# Table of maximum shift of a host atom and outward shift of the neighbours for point defects in crystals that contain hafnium

Listed below are 6 point defects in crystals that contain hafnium with their maximum shift of a host atom and outward shift of the neighbours, all calculated with CHGNet 0.3.0+D3(BJ) using the chgnet package.

```
crystal    crystal structure                                                                   defect  max. shift of a host atom (Å)  mean outward shift of neighbours (Å)
ZrHfTi2O8                I-4                               Ti vacancy (site 1 of 2), cell of 23 atoms                           0.33                                  0.21
HfO2                       –                                      Hf vacancy, sheet, cell of 35 atoms                           0.28                                  0.28
ZrHfSi2O8              I-4m2                               Si vacancy (site 2 of 2), cell of 47 atoms                           0.19                                  0.16
Li2HfWO6                  R3                         W-on-Li antisite (3-fold site), cell of 40 atoms                           0.15                                  0.01
HfSe2              CdI2 type  Se vacancy, −0.75% biaxial strain in the (0001) plane, cell of 26 atoms                           0.13                                  0.13
Ba2HfTiO6              Fm-3m                                             Hf vacancy, cell of 39 atoms                           0.09                                  0.08
```

The values of maximum shift of a host atom span from 0.33 Å for the Ti vacancy in ZrHfTi2O8 down to 0.09 Å for the Hf vacancy in Ba2HfTiO6. The maximum shift of a host atom and the outward shift of the neighbours tend to rise together across the table. An exception appears when the Ti vacancy in ZrHfTi2O8 is compared with the Hf vacancy in HfO2. With a maximum shift of a host atom of 0.33 Å against 0.28 Å, the Ti vacancy in ZrHfTi2O8 has the larger maximum shift of a host atom, while its outward shift of the neighbours (0.21 Å) is smaller than that of the Hf vacancy in HfO2 (0.28 Å).